Each row of the table is one of 14 crystals of space group Pm, and the columns give the volume per atom, density and minimum direct gap. These values were obtained by calculation with r2SCAN in VASP 6.6.1.

| crystal | volume per atom (Å³) | density (g/cm³) | minimum direct gap (eV) |
|---|---|---|---|
| Sc3Ge2BiTe8 | 33.97 | 5.272 | 0.45 |
| Cd3HgTe3S | 32.82 | 6.025 | 0.24 |
| Ge2Sn6Te2Se5S | 28.50 | 5.606 | 1.06 |
| Cd4SeS3 | 26.30 | 4.932 | 1.38 |
| ZnCdSeS | 23.97 | 5.003 | 1.40 |
| Si5Ge6Sn | 22.40 | 4.293 | 0.54 |
| Si3Ge5 | 21.69 | 4.281 | 0.63 |
| Sc3Ga3In2N8 | 13.54 | 5.255 | 1.70 |
| Si2GeSn3N8 | 13.48 | 5.253 | 1.72 |
| HfSi7C8 | 10.99 | 4.449 | 2.21 |
| Al3InO6 | 10.76 | 4.502 | 2.66 |
| Hf2TiSiO8 | 10.74 | 7.224 | 2.37 |
| GaInB2N4 | 10.54 | 5.162 | 1.05 |
| Si2GeSnO8 | 9.21 | 5.643 | 3.15 |

Start by finding the ends of the range. Hf2TiSiO8 has the highest density in the table, 7.224 g/cm³, and Si3Ge5 has the lowest density, 4.281 g/cm³. Plotting density against minimum direct gap for these crystals would give no clear trend. Group the crystals by whether they contain oxygen. The 3 that do have a mean density of 5.790 g/cm³, the others one of 5.048 g/cm³.